This table brings together 13 vanadium-doped crystals and their distance to the site's neighbours, substitution energy and change in volume per atom. The numbers come from PET-OMat-S calculations run in UPET 0.3.1.

| crystal | crystal structure | defect | mean distance to neighbours (Å) | substitution energy (eV) | change in volume (%) |
|---|---|---|---|---|---|
| CoMoSi | half-Heusler | V-doped, cell of 24 atoms | 2.368 | -1.21 | -0.941 |
| TaNbN | P3m1 | V-doped, cell of 27 atoms | 2.070 | 0.04 | -1.003 |
| CdGeP2 | I-42d | V-doped, cell of 32 atoms | 2.315 | 0.19 | -0.142 |
| TiSi2 | Fddd | V-doped, cell of 36 atoms | 2.648 | 0.22 | -0.879 |
| GaN | wurtzite | V-doped, cell of 48 atoms | 1.948 | 0.28 | 0.177 |
| TaNbC2 | R-3m | V-doped, cell of 28 atoms | 2.208 | 0.43 | -1.238 |
| Ti2WMoSi4 | Pmm2 | V-doped, cell of 32 atoms | 2.743 | 0.54 | -0.541 |
| TiAl2 | I4_1/amd | V-doped, cell of 24 atoms | 2.808 | 0.74 | -1.034 |
| Zr2Ta5C7 | C2/m | V-doped, cell of 28 atoms | 2.242 | 0.84 | -0.946 |
| Ti4C3N | Pm-3m | V-doped, cell of 32 atoms | 2.136 | 1.13 | -0.699 |
| ZrHfMo4 | F-43m | V-doped, cell of 24 atoms | 3.148 | 1.57 | -1.256 |
| SiC | wurtzite | V-doped, cell of 36 atoms | 1.952 | 1.91 | 0.644 |
| Si2GeSn | Pmm2 | V-doped, −2.4% biaxial strain in the (001) plane, cell of 32 atoms | 2.541 | 2.03 | 0.800 |

Knowing the change in volume per atom of a crystal here tells you little about its substitution energy. Of all the crystals in the table, V-doped Si2GeSn has the highest substitution energy at 2.03 eV, while V-doped CoMoSi has the lowest substitution energy at -1.21 eV.